### Films that contain oxygen, with calculated band gap and mean nearest-neighbour distance

The table below gives band gap and mean nearest-neighbour distance for 8 films that contain oxygen, calculated with r2SCAN using VASP 6.6.1.

| crystal | crystal structure | film | band gap (eV) | mean nearest-neighbour distance (Å) |
|---|---|---|---|---|
| Ag2PdO2(010) | Immm | 6.8 Å | 0.000 | 2.137 |
| IrRuO4(100) | P-42_1m | 6.7 Å | 0.000 | 1.927 |
| HfWO4(010) | Cmmm | 6.9 Å | 0.000 | 1.956 |
| ZnO(110) | rock salt | 15.1 Å | 0.567 | 2.081 |
| TiO2(100) | rutile | 9.2 Å | 2.788 | 1.855 |
| PbSbAsO6(11-20) | P312 | 7.8 Å | 3.085 | 1.889 |
| Si2N2O(010) | Cmc2_1 | 11.1 Å | 3.693 | 1.646 |
| Al2Si2O7(001) | C2/c | 4.4 Å | 4.491 | 1.622 |

Ag2PdO2(010) has the largest mean nearest-neighbour distance in the table, at 2.137 Å. The smallest mean nearest-neighbour distance belongs to Al2Si2O7(001), at 1.622 Å. Across the table, a larger band gap tends to go with a smaller mean nearest-neighbour distance. ZnO(110) and IrRuO4(100) go against this tendency. ZnO(110) has the larger band gap of the two (0.567 eV against 0.000 eV), yet its mean nearest-neighbour distance (2.081 Å) is larger than that of IrRuO4(100) (1.927 Å).